The table lists minimum direct gaps for 9 crystals of space group P6_3, calculated with HSE06@PBE in GPAW 26.7.0. The geometries were taken from an earlier relaxation with PBEsol. Mean atomic masses are listed for reference. They follow from the formula alone.

| crystal | mean atomic mass (u) | minimum direct gap (eV) |
|---|---|---|
| Sn3N4 | 59 | 1.3 |
| SiGeO4 | 27 | 6.4 |
| SiCO4 | 17 | 8.2 |
| KGaGeO4 | 35 | 5.1 |
| LiIO3 | 36 | 5.0 |
| KGaSnO4 | 42 | 4.1 |
| AgIO3 | 57 | 3.6 |
| KGaSiO4 | 29 | 5.9 |
| LuH3O3 | 32 | 5.8 |

Here the minimum direct gap and the mean atomic mass put the crystals in exactly opposite orders. The minimum direct gap drops steadily along KGaSiO4 5.9 eV, KGaGeO4 5.1 eV, KGaSnO4 4.1 eV, where a single element is replaced by the next one down its group. SiCO4 tops the table in minimum direct gap with 8.2 eV, while Sn3N4 comes last with 1.3 eV. The 3 crystals that contain silicon have a mean minimum direct gap of 6.8 eV. The others average 4.1 eV.